Table: mean nearest-neighbour distance, Young's modulus, density and Debye temperature for crystals that contain sulfur

This table holds the mean nearest-neighbour distance, Young's modulus, density and Debye temperature for 7 crystals that contain sulfur. None of it is measured: the numbers were computed with MACE-MPA-0, using MACE 0.3.16.

| crystal | structure | mean nearest-neighbour distance (Å) | Young's modulus (GPa) | density (g/cm³) | elastic Debye temperature (K) |
|---|---|---|---|---|---|
| Sn4Se7S | R3m | 2.71 | 49 | 5.3 | 210 |
| ZnS | rock salt | 2.55 | 117 | 4.9 | 400 |
| Cr4InCuS8 | F-43m | 2.40 | 96 | 4.1 | 376 |
| Mn2TeS | P-6m2 | 2.66 | 53 | 5.6 | 239 |
| Li2YScS4 | C2/m | 2.63 | 73 | 3.0 | 387 |
| Pb6Te4SeS | Cmmm | 3.13 | 50 | 7.7 | 164 |
| Zn12Te10SeS | P1 | 2.58 | 55 | 5.3 | 218 |

The highest Debye temperature belongs to ZnS, with 400 K, and the lowest Debye temperature to Pb6Te4SeS, with 164 K. On the whole, the Debye temperature goes up as the Young's modulus goes up. Expect some exceptions.

An exception to watch for is Cr4InCuS8. Its Young's modulus of 96 GPa is above the 73 GPa of Li2YScS4, and still its Debye temperature (376 K) is lower than that of Li2YScS4 (387 K). If we take only the 3 crystals that contain selenium, the Debye temperature averages 197 K. Over the remaining crystals it averages 350 K.